Point defects in crystals that contain lanthanum, with computed substitution energy, gap between filled and empty levels and distance to the site's neighbours

Calculations with r2SCAN in the unnamed code were carried out for 8 point defects in crystals that contain lanthanum, and the resulting substitution energy, gap between filled and empty levels and distance to the site's neighbours are tabulated below.

| crystal | crystal structure | defect | substitution energy (eV) | gap between filled and empty levels (eV) | mean distance to neighbours (Å) |
|---|---|---|---|---|---|
| LaAlO3 | Imma | Sn-doped, cell of 40 atoms | 7.6 | 0.00 | 2.006 |
| La2MgCoO6 | R-3 | Rh-doped, cell of 40 atoms | 1.0 | 0.00 | 1.971 |
| La2O3 | P-3m1 | Cl-doped, cell of 30 atoms | 4.8 | 0.00 | 2.751 |
| LaTaO4 | Cmc2_1 | Ba-doped, cell of 24 atoms | 4.1 | 0.37 | 2.810 |
| La2Ti2O7 | Fd-3m | V-doped, cell of 44 atoms | 2.5 | 0.72 | 1.970 |
| RbLaS2 | R-3m | Y-doped, cell of 28 atoms | 0.2 | 2.96 | 2.805 |
| LaVO4 | P2_1/c | S-doped, cell of 24 atoms | 3.4 | 3.06 | 2.104 |
| La2MgGeO6 | R-3 | Si-doped, cell of 40 atoms | -3.1 | 4.78 | 1.809 |

If the crystals are compared pairwise, the one with the higher substitution energy mostly has the smaller gap between filled and empty levels. Exceptions do occur. For Ba-doped LaTaO4, a substitution energy of 4.1 eV is found together with a gap between filled and empty levels of 0.37 eV, and for Rh-doped La2MgCoO6, a substitution energy of 1.0 eV together with a gap between filled and empty levels of 0.00 eV. Thus Ba-doped LaTaO4 has the higher substitution energy, but its gap between filled and empty levels is larger. Neutral defects are considered, and the energies are referred to the pure elements as the source and sink of atoms.